## Calculated mean nearest-neighbour distance, density and formation energy for crystals of space group R3m that contain tin

The table below lists mean nearest-neighbour distance, density and formation energy for 15 crystals of space group R3m that contain tin, calculated with PBEsol in the unnamed plane-wave code. The column for mean atomic mass is obtained from the formula of each crystal and not from the calculations.

```
crystal      mean nearest-neighbour distance (Å)  density (g/cm³)  formation energy (eV/atom)  mean atomic mass (u)
ZrSi8SnC10                                 1.908            4.046                       -0.03                  27.7
Sn3CO8                                     1.676            3.038                       -0.98                  41.3
Zn3CdSiSnO8                                1.893            6.188                       -1.63                  41.7
Si5GeSn2                                   2.423            3.945                        0.12                  56.3
GeSn2C                                     2.340            6.130                        0.64                  80.5
Ge4Sn5C                                    2.474            5.741                        0.34                  89.6
Cu3Pd3Sn2                                  2.610           10.429                       -0.26                  93.4
ZnSnSbAs                                   2.582            5.702                       -0.05                  95.2
CuAgSn                                     2.665            9.021                        0.16                  96.7
GaAgSn                                     2.783            7.968                        0.07                  98.8
GeSnTeSe                                   2.854            6.266                       -0.26                  99.5
SnPbSeS                                    2.915            6.995                       -0.50                 109.2
InAgSn                                     2.927            8.345                        0.05                 113.8
Sn4Te3Se                                   2.975            6.394                       -0.31                 117.1
LiAu2Sn2Pb                                 2.758            9.917                       -0.26                 140.9
```

The highest density in the table is that of Cu3Pd3Sn2, at 10.429 g/cm³, and the lowest is that of Sn3CO8, at 3.038 g/cm³. The data show that a higher mean atomic mass is usually found alongside a higher density. An exception is found in Cu3Pd3Sn2 and Sn4Te3Se: the density of Cu3Pd3Sn2 is higher (10.429 g/cm³ against 6.394 g/cm³), but its mean atomic mass of 93.4 u is lower than the 117.1 u of Sn4Te3Se. Although the atoms of Sn4Te3Se are heavier on average than those of Cu3Pd3Sn2, Sn4Te3Se has the lower density. This follows from its volume per atom, 30.40 Å³, compared with 14.87 Å³ for Cu3Pd3Sn2. Density is mean atomic mass over volume per atom, and here the difference in volume is the larger effect.